This entry lists 11 tungsten vacancies together with their density of states near the Fermi level and outward shift of the neighbours, which I obtained from r2SCAN calculations in the unnamed plane-wave code.

| crystal | crystal structure | defect | DOS within 0.4 eV of the Fermi level (states/eV per atom) | mean outward shift of neighbours (Å) |
|---|---|---|---|---|
| W4Mo3 | I4/mmm | W vacancy (next to 8 Mo), cell of 34 atoms | 0.5 | −0.01 |
| WSiC2 | P3m1 | W vacancy (site 2 of 3), cell of 47 atoms | 0.3 | 0.11 |
| TaW2Mo2C5 | P3m1 | W vacancy (site 1 of 2), cell of 39 atoms | 0.3 | 0.10 |
| TaW5Mo2 | Pm | W vacancy (next to 2 Mo, 2 Ta and 4 W), cell of 31 atoms | 0.5 | −0.03 |
| WMoSi3Ge | Amm2 | W vacancy, cell of 35 atoms | 0.1 | −0.05 |
| Nb2W3 | Fmmm | W vacancy (14-fold site), cell of 34 atoms | 0.6 | −0.03 |
| W2B | I4/mcm | W vacancy, cell of 23 atoms | 0.5 | −0.04 |
| HfTi5W2C8 | C2/m | W vacancy, cell of 31 atoms | 0.2 | 0.04 |
| Pt2W | Immm | W vacancy, cell of 26 atoms | 0.6 | 0.00 |
| Ta4Ru3W | I4/mmm | W vacancy, cell of 31 atoms | 0.7 | −0.07 |
| WSiGe | Cm | W vacancy (next to 8 Ge and 2 Si), cell of 35 atoms | 0.2 | −0.05 |

The W vacancy in WSiC2 has the largest outward shift of the neighbours in the table, 0.11 Å, and the W vacancy in Ta4Ru3W the smallest, −0.07 Å. Knowing the density of states near the Fermi level of a crystal in this table tells me little about its outward shift of the neighbours. Mean outward shift of the neighbours: 0.08 Å over the 3 crystals that contain carbon, −0.04 Å over the rest.